Band gaps, crystals of space group R3

Calculated with TPSS in VASP: band gaps for 14 crystals of space group R3. The input structures are PBE relaxed structures. The mean atomic mass column comes from the formula, not from the calculations.

```
crystal    mean atomic mass (u)  band gap (eV)
Co4SiGe3                   60.2           0.00
Ni4Si3Ge                   49.0           0.00
Pd4Si3Ge                   72.8           0.00
Hf3W3BiSb                 177.2           0.00
CrFe3O6                    31.6           0.45
HfZn2PbO6                  61.2           1.53
AgSn2SbO6                  56.3           1.62
Zr3Si3N8                   33.6           2.50
HfZn2SnO6                  52.4           2.59
ScAlIn2O6                  39.8           2.74
HfZn2GeO6                  47.8           2.89
Al2GaInO6                  33.5           3.03
Mg2TiGeO6                  26.5           3.31
HfZn2SiO6                  43.3           3.32
```

Band gap decreases steadily down the group (HfZn2SiO6 3.32 eV, HfZn2GeO6 2.89 eV, HfZn2SnO6 2.59 eV, HfZn2PbO6 1.53 eV). A higher mean atomic mass generally goes with a smaller band gap here, though not in every case. HfZn2GeO6 and CrFe3O6 go against this: HfZn2GeO6 has the higher mean atomic mass (47.8 u against 31.6 u) but the larger band gap (2.89 eV against 0.45 eV). With mean atomic mass at 60.2 u for Co4SiGe3 and 61.2 u for HfZn2PbO6, band gap still separates them: 0.00 eV and 1.53 eV.